# A comparison of minimum direct gaps in crystals of space group P3m1

The table below lists the minimum direct gaps of 19 crystals of space group P3m1, calculated with GLLB-SC in GPAW. The crystal structures used in these calculations had previously been relaxed with PBE+D3(BJ). The mean atomic mass given in the table is not a calculated quantity. It follows directly from the chemical formula.

\begin{tabular}{lrr}
\hline
crystal & mean atomic mass (u) & minimum direct gap (eV) \\
\hline
Hf2Se3S & 104.33 & 1.951 \\
Ga2SeS & 62.62 & 1.991 \\
W4Se3S5 & 94.38 & 1.503 \\
ZrPtS4 & 69.09 & 1.825 \\
Mo2TeSeS2 & 77.10 & 1.444 \\
WMoTeS3 & 83.93 & 1.455 \\
ZrTiS4 & 44.56 & 1.105 \\
Al2SeS & 41.25 & 3.493 \\
ZrHfSe2S2 & 81.96 & 2.032 \\
WMoSe3S & 91.46 & 1.807 \\
ZrSnS4 & 56.36 & 2.473 \\
TiSn2SeS5 & 58.28 & 0.793 \\
ZrHfSn2S8 & 63.63 & 2.556 \\
Bi2Te2ICl & 139.25 & 1.850 \\
GaIn3TeSe3 & 97.34 & 0.575 \\
Mo2Te3Se & 108.95 & 1.120 \\
Mo4Se7S & 80.72 & 1.250 \\
GaIn3Se3S & 85.39 & 1.073 \\
Mo4SeS7 & 57.27 & 1.486 \\
\hline
\end{tabular}

No clear relation between mean atomic mass and minimum direct gap is apparent in this table. The largest minimum direct gap in the table belongs to Al2SeS, with 3.493 eV. At the other end of the range lies GaIn3TeSe3, with 0.575 eV.